### Table of volume per atom, effective electron mass and band gap for crystals of 5 elements

For 10 crystals of 5 elements, the table gives the volume per atom, effective electron mass and band gap calculated with PBEsol in VASP 6.6.1. The mean atomic mass is not a calculated result but follows from the formula.

```
crystal               volume per atom (Å³)  electron mass (mₑ)  band gap (eV)  mean atomic mass (u)
BaSrWMoO8 (I-4)                       15.4                 2.3           3.91                  52.7
LaLu5ScAlO12 (Cm)                     13.0                 0.4           3.80                  63.9
Mg3Sc2Al3InO12 (Cm)                   10.9                 0.4           3.60                  26.2
La2Y2ScAl3O12 (P-4)                   10.9                 0.7           3.48                  38.7
Li4Cd2SiGeO8 (Pm)                     11.3                 0.4           2.62                  30.1
ZrSi4GeSn2O16 (Fmmm)                   9.9                 0.3           2.40                  32.1
Ag2SiSnCO7 (P2_1/m)                   13.3                 0.4           1.63                  40.5
SiGeSnPbO8 (P2)                       10.5                 0.2           0.88                  46.2
Ag3AuHg4Te4I4 (Pm)                    32.8                 0.2           0.83                 146.3
Na2HgSiTeSe3 (Cm)                     27.2                 0.1           0.45                  79.9
```

With 3.91 eV, BaSrWMoO8 has the largest band gap listed, while Na2HgSiTeSe3 has the smallest at 0.45 eV. Band gap and effective electron mass tend to rise together here: a larger effective electron mass mostly comes with a larger band gap. Against the tendency, La2Y2ScAl3O12 has a larger effective electron mass than LaLu5ScAlO12 (0.7 mₑ against 0.4 mₑ) and still a band gap that is smaller, 3.48 eV against 3.80 eV. The 3 crystals that contain aluminium have a mean band gap of 3.63 eV, the others one of 1.82 eV.